**Crystals of three elements: elastic constant C11 and mean nearest-neighbour distance**

Calculated elastic constant C11 and mean nearest-neighbour distance for 15 crystals of three elements. Method: PBEsol. Code: GPAW.

| crystal | structure | C11 (GPa) | mean nearest-neighbour distance (Å) |
|---|---|---|---|
| K3AuO | Pm-3m | 45.7 | 2.812 |
| MnInCl3 | R3m | 57.2 | 2.586 |
| RbBiSe2 | R-3m | 64.5 | 3.065 |
| LuHgSn | half-Heusler | 68.4 | 2.935 |
| GaInSb2 | P-4m2 | 81.3 | 2.702 |
| LiMg2Pt | Heusler | 100.5 | 2.760 |
| KTaSe3 | cubic perovskite | 151.9 | 2.734 |
| LiGa2Co | Heusler | 154.8 | 2.521 |
| MoSeO | P4/nmm | 178.1 | 2.280 |
| Lu3InP | Pm-3m | 196.1 | 2.724 |
| Ir3Sn2S2 | R-3m | 237.4 | 2.447 |
| ZrSiC2 | P3m1 | 272.6 | 1.980 |
| AlRu2W | Heusler | 297.9 | 2.630 |
| AlInO3 | cubic perovskite | 301.6 | 1.996 |
| VReB4 | P-6m2 | 516.3 | 1.916 |

Where the elastic constant C11 is higher, the mean nearest-neighbour distance is mostly smaller. LiMg2Pt and MnInCl3 go against this. Elastic constant C11: 100.5 GPa for LiMg2Pt, 57.2 GPa for MnInCl3. Mean nearest-neighbour distance: 2.760 Å for LiMg2Pt, 2.586 Å for MnInCl3. So LiMg2Pt has the higher elastic constant C11 but the larger mean nearest-neighbour distance. A further exception is AlRu2W versus MoSeO. AlRu2W has elastic constant C11 297.9 GPa and mean nearest-neighbour distance 2.630 Å. MoSeO has elastic constant C11 178.1 GPa and mean nearest-neighbour distance 2.280 Å. The higher elastic constant C11 goes with the larger mean nearest-neighbour distance here too. Largest value of elastic constant C11 is for VReB4 (516.3 GPa). Smallest is for K3AuO (45.7 GPa).